Listed are 11 crystals that contain antimony with their formation energy, minimum optical phonon frequency, maximum zone-centre phonon frequency without LO shift and density, all computed at the PET-OMat-S level in UPET 0.3.1.

```
crystal      structure  formation energy (eV/atom)  min. optical phonon at Γ (cm⁻¹)  max. phonon at Γ, no LO shift (cm⁻¹)  density (g/cm³)
Al2B2SbN3         P3m1                     -0.3872                             38.2                                   963             4.36
Al4Sb3As         P-43m                     -0.2099                             66.8                                   341             4.00
AlGa2SbAs2          Cm                     -0.2884                             64.2                                   338             4.72
Al2Ga2Sb3As        R3m                     -0.1930                             37.3                                   322             4.63
Al5In3Sb8           Cm                     -0.1228                             30.8                                   307             4.65
SrVSb2          I4/mmm                     -0.4207                            -47.3                                   235             5.82
Ga2Pd3Sb2         C2/m                     -0.4160                             53.9                                   205             8.21
ScGe2SbTe2        P4mm                     -0.3088                            -35.1                                   203             6.44
LiCu2Sb2        I4/mmm                     -0.0525                            -98.5                                   185             5.92
VNi2Sb         Heusler                     -0.0427                            100.4                                   177             8.63
BiSbTe2Se         Imm2                     -0.0517                            -72.5                                   148             6.89
```

Crystals with a higher maximum zone-centre phonon frequency without LO shift mostly have a lower density. Against this, Ga2Pd3Sb2 has a higher maximum zone-centre phonon frequency without LO shift than LiCu2Sb2 (205 cm⁻¹ against 185 cm⁻¹) but a higher density (8.21 g/cm³ against 5.92 g/cm³). A negative phonon frequency in the table represents an imaginary mode, so the structure is unstable in its present form.